Calculated values of the Fermi velocity and mean nearest-neighbour distance are reported for 12 crystals that contain silver. The unnamed code was used throughout, with r2SCAN as the method.

| crystal | structure | mean Fermi velocity (×10⁵ m/s) | mean nearest-neighbour distance (Å) |
|---|---|---|---|
| Al2CuAg | P-6m2 | 9.12 | 2.620 |
| NiCu2Ag | I4/mmm | 6.12 | 2.592 |
| CuAg3 | I4/mmm | 13.03 | 2.821 |
| AgO | P4_2/mmc | 3.58 | 2.131 |
| ZnAgPt2 | Pmmm | 8.60 | 2.713 |
| Ag2Cl | CdI2 type | 8.93 | 2.774 |
| InAgSn | Amm2 | 11.58 | 3.007 |
| AgMo | CsCl type | 4.19 | 2.770 |
| Ag3Sn | Cu3Au type | 12.17 | 2.988 |
| NiAg | R-3m | 3.96 | 2.687 |
| NiCuAgSn | Pmmm | 7.28 | 2.663 |
| AgIrRuMo | P3m1 | 4.98 | 2.676 |

The mean nearest-neighbour distance ranges from 2.131 Å for AgO to 3.007 Å for InAgSn. A larger mean nearest-neighbour distance is generally accompanied by a higher Fermi velocity, although the trend is not strict.

This tendency does not hold for AgMo and Al2CuAg. Although AgMo has the larger mean nearest-neighbour distance of the two (2.770 Å against 2.620 Å), its Fermi velocity, 4.19 ×10⁵ m/s, is lower than that of Al2CuAg, 9.12 ×10⁵ m/s. For ZnAgPt2 and NiAg, the mean nearest-neighbour distance is practically identical, at 2.713 Å and 2.687 Å, whereas the Fermi velocity differs markedly, at 8.60 ×10⁵ m/s and 3.96 ×10⁵ m/s.